**Results for crystals that contain molybdenum: net spin moment per atom and Fermi velocity**

Here we collect net spin moment per atom and Fermi velocity of 9 crystals that contain molybdenum, each value calculated with PBE using VASP.

| crystal | structure | net moment per atom (μB) | mean Fermi velocity (×10⁵ m/s) |
|---|---|---|---|
| MnMo | R-3m | 0.81 | 3.93 |
| TiAlCoMo | F-43m | 0.73 | 2.43 |
| MnMoN2 | P-6m2 | 0.73 | 1.71 |
| FeMo | R-3m | 0.68 | 3.96 |
| CrMoC2 | R-3m | 0.42 | 3.72 |
| CoNiMo | I4mm | 0.39 | 3.17 |
| Ag3Mo | Fm-3m | 0.21 | 1.57 |
| VMoN2 | P3m1 | 0.05 | 2.40 |
| WMoSb2 | P-3m1 | 0.00 | 3.81 |

We find no clear link between the net spin moment per atom and the Fermi velocity for these crystals. The net spin moment per atom spans from 0.00 μB for WMoSb2 to 0.81 μB for MnMo.